The table lists the heat capacity at 300 K and elastic constant C11 of 10 crystals of space group I4/mmm, calculated with PET-OMAD-S in UPET. The listed mean atomic mass derives from composition alone, not from the calculations.

| crystal | isobaric heat capacity at 300 K (J/(K·mol of atoms)) | C11 (GPa) | mean atomic mass (u) |
|---|---|---|---|
| ScCu2Si2 | 22.6 | 192 | 46 |
| BaMg2Si2 | 23.5 | 104 | 48 |
| YNi2B2C | 18.9 | 329 | 40 |
| ZrPd2Si2 | 22.8 | 213 | 72 |
| Zr2TaC3 | 18.7 | 438 | 67 |
| Hf2Cu | 24.7 | 166 | 140 |
| TiAl4 | 23.4 | 155 | 31 |
| LaOs2Si2 | 22.6 | 248 | 115 |
| NbAl3 | 22.8 | 211 | 43 |
| CaRh2Ge2 | 23.7 | 177 | 78 |

A higher elastic constant C11 mostly goes with a lower heat capacity at 300 K, though not in every case. The trend does not hold for ZrPd2Si2 and ScCu2Si2, among others: ZrPd2Si2 has the higher elastic constant C11 of the two (213 GPa against 192 GPa) but a higher heat capacity at 300 K (22.8 J/(K·mol of atoms) against 22.6 J/(K·mol of atoms)).